For this part of the work we calculated the bulk modulus and Debye temperature of 13 crystals that contain carbon, using PBEsol as implemented in Quantum ESPRESSO 7.5, and the results are collected in the table below. The mean atomic mass depends only on the formula, so it is not an outcome of the calculations.

```
crystal	structure	bulk modulus (GPa)	mean atomic mass (u)	elastic Debye temperature (K)
CaCN2	R-3m	74.9	20.03	401.73
TiSiC2	P6_3mc	186.8	24.99	678.46
Al2InSi3C3N3	P31m	197.9	27.59	824.42
AlIn2Si3C3N3	P31m	185.4	34.91	696.31
GeC	R-3m	163.4	42.32	685.43
WSi2C3	I-4m2	226.2	46.01	534.20
HfTi3C4	P4/mmm	258.7	46.27	760.36
TiTaNbC3	I4mm	312.0	59.63	728.83
SnC	wurtzite	136.5	65.36	477.33
Nb2AsC	P6_3/mmc	223.6	68.19	555.56
Hf4C3N	Pm-3m	264.7	95.50	566.95
HfTaC2	P-3m1	266.4	95.87	512.47
HfTa3CN3	Pm-3m	339.5	96.92	512.52
```

Of all the entries, HfTa3CN3 shows the highest bulk modulus, namely 339.5 GPa, and CaCN2 the lowest, namely 74.9 GPa. There is a general tendency for the mean atomic mass to be higher where the bulk modulus is higher, even if not every crystal follows it.

Against this trend, Al2InSi3C3N3 combines a higher bulk modulus than SnC (197.9 GPa versus 136.5 GPa) with a mean atomic mass that is lower (27.59 u versus 65.36 u). If we group together the 3 crystals that contain tantalum, their mean bulk modulus comes to 306.0 GPa, while the other crystals average 191.8 GPa.